Results for sulfur vacancies in crystals that contain sulfur: outward shift of the neighbours, maximum shift of a host atom and defect formation energy

For 17 sulfur vacancies in crystals that contain sulfur, the table gives the outward shift of the neighbours, maximum shift of a host atom and defect formation energy as we calculate them with PET-OMat-S, using UPET 0.3.1.

\begin{tabular}{lrrrrr}
\hline
crystal & crystal structure & defect & mean outward shift of neighbours (Å) & max. shift of a host atom (Å) & defect formation energy (eV) \\
\hline
ZnCdSeS & Pmm2 & S vacancy, cell of 31 atoms & -0.1 & 0.691 & 2.618 \\
Rb2MnS2 & Ibam & S vacancy, cell of 29 atoms & 0.0 & 0.232 & 3.929 \\
Cd3SeS2 & P3m1 & S vacancy (site 1 of 4), cell of 35 atoms & -0.3 & 0.822 & 2.724 \\
SiSn3S8 & – & S vacancy (site 3 of 3), sheet, cell of 23 atoms & 0.1 & 0.451 & 1.502 \\
Zn3CS & R32 & S vacancy, cell of 29 atoms & -0.2 & 0.302 & 2.899 \\
Cd2SeS & Pm & S vacancy (site 4 of 4), cell of 31 atoms & -0.2 & 0.809 & 2.514 \\
Sn2SeS & R-3m & S vacancy, cell of 31 atoms & -0.1 & 0.302 & 1.718 \\
WSeS & – & S vacancy (site 2 of 3), sheet, cell of 26 atoms & 0.0 & 0.073 & 3.090 \\
Zn5Se2S3 & R3m & S vacancy (site 3 of 3), cell of 29 atoms & -0.2 & 0.722 & 3.616 \\
GdS & rock salt & S vacancy, cell of 31 atoms & 0.0 & 0.032 & 0.358 \\
Al5AgS8 & F-43m & S vacancy (next to 4 Al), cell of 27 atoms & 0.0 & 0.465 & 3.391 \\
ReMoS4 & – & S vacancy (next to 1 Mo and 2 Re), sheet, cell of 35 atoms & 0.1 & 0.127 & 1.140 \\
Mg2Zn3CdS6 & P3m1 & S vacancy (site 2 of 6), cell of 35 atoms & -0.3 & 0.562 & 3.793 \\
CuPtAsS2 & Cmc2\_1 & S vacancy (next to 2 Cu and 2 Pt), cell of 29 atoms & 0.3 & 0.629 & 1.719 \\
Ga3SbS4 & I4/mmm & S vacancy (next to 5 Ga and 1 Sb), cell of 31 atoms & -0.6 & 2.567 & 0.459 \\
Zn2CdS3 & P3m1 & S vacancy (next to 3 Cd and 1 Zn), cell of 23 atoms & -0.2 & 0.462 & 2.073 \\
SiGe3S8 & C2 & S vacancy (site 1 of 4), cell of 23 atoms & -0.4 & 0.578 & 1.313 \\
\hline
\end{tabular}

In this table, defect formation energy and outward shift of the neighbours show no clear relation. The mean defect formation energy comes to 3.000 eV for the 5 crystals that contain zinc and to 1.988 eV for the others. A close match in defect formation energy (1.718 eV for the S vacancy in Sn2SeS, 1.719 eV for the S vacancy in CuPtAsS2) does not carry over to the outward shift of the neighbours, which is −0.1 Å for the S vacancy in Sn2SeS and 0.3 Å for the S vacancy in CuPtAsS2. The S vacancy in Rb2MnS2 has the highest defect formation energy in the table, 3.929 eV, and the S vacancy in GdS has the lowest defect formation energy, 0.358 eV. The report treats neutral defects and gives their energies for atom exchange with the pure elements.